Computed mean nearest-neighbour distance and formation energy of selected crystals that contain niobium

Calculated values of mean nearest-neighbour distance and formation energy for 14 crystals that contain niobium follow. Method: PBE. Program: VASP 6.6.1.

| crystal | mean nearest-neighbour distance (Å) | formation energy (eV/atom) |
|---|---|---|
| Nb2Ru3 (R-3m) | 2.751 | 0.1028 |
| TiNb3Ir8 (P-4m2) | 2.725 | -0.2691 |
| TiNbSi2 (Cmmm) | 2.582 | -0.4296 |
| TiNbSi3Ge (C2) | 2.577 | -0.4918 |
| NbMoSi (P-62m) | 2.570 | -0.5556 |
| Ti2Nb2Co5Ni (P4/mmm) | 2.556 | -0.1761 |
| NbNi2Ge (Pmmn) | 2.504 | -0.3236 |
| NbCo2Ni (Pmm2) | 2.461 | -0.0632 |
| Hf3NbN4 (P4/mmm) | 2.221 | -1.5745 |
| Hf2NbPb3O9 (P4/mmm) | 2.215 | -2.3673 |
| Ta5NbN3 (Cm) | 2.157 | -0.9275 |
| Nb2CrWN2 (P4mm) | 2.121 | -0.7774 |
| NbO2 (rutile) | 2.029 | -2.5544 |
| Cs3NbO8 (I-42m) | 1.932 | -1.4366 |

A higher formation energy mostly goes with a larger mean nearest-neighbour distance in this table. One case against the trend: for NbCo2Ni the formation energy is -0.0632 eV/atom and the mean nearest-neighbour distance is 2.461 Å, for TiNbSi2 the formation energy is -0.4296 eV/atom and the mean nearest-neighbour distance is 2.582 Å. The higher formation energy here comes with the smaller mean nearest-neighbour distance. Nb2CrWN2 and Hf3NbN4 also go against the tendency. The formation energy of Nb2CrWN2 is higher (-0.7774 eV/atom vs. -1.5745 eV/atom), but its mean nearest-neighbour distance (2.121 Å) is smaller than that of Hf3NbN4 (2.221 Å).